**Results for point defects in crystals that contain cobalt: density of states near the Fermi level, change in volume per atom and maximum atomic spin moment**

Below you will find density of states near the Fermi level, change in volume per atom and maximum atomic spin moment of 12 point defects in crystals that contain cobalt. The numbers come from PBE calculations run in VASP.

```
crystal     crystal structure    defect  DOS within 0.4 eV of the Fermi level (states/eV per atom)  change in volume (%)  max. spin moment of an atom (μB)
Co3NiSiGe                  Pm  16.7% Pd                                                        0.8                 4.587                               0.7
Mn3Co3Si2                R-3m  16.7% Cu                                                        1.0                 1.854                               2.9
Al4CoNi3                 Fmmm  12.5% Cd                                                        0.5                 3.804                               0.6
YCo4Si                  P-6m2  16.7% Bi                                                        1.2                 2.961                               1.5
AlCo3Pt2                 P2/m  12.5% Zn                                                        1.2                −0.983                               1.5
CoPtO2                   R-3m    25% Cu                                                        0.4                 1.879                               0.6
Fe6Co6NiPt               P4mm  16.7% Ru                                                        1.0                 1.462                               2.8
CoCuPt2                  Pmmm    25% Pd                                                        1.0                −0.333                               2.0
Co2Ag               CdI2 type  5.56% Au                                                        0.9                 2.145                               1.8
AlFeCo2                P4/mmm  12.5% Ge                                                        0.5                 0.216                               2.8
Hf4Co7Ge6               Im-3m    25% Nb                                                        0.6                −1.031                               0.2
Fe2Co3Ni3                Pmmm  16.7% Mn                                                        1.0                 1.364                               3.0
```

We could not find any clear link between density of states near the Fermi level and change in volume per atom in these results. Taking the 3 crystals that contain silicon as one group, their mean change in volume per atom is 3.134 %, while the rest of the table averages 0.947 %.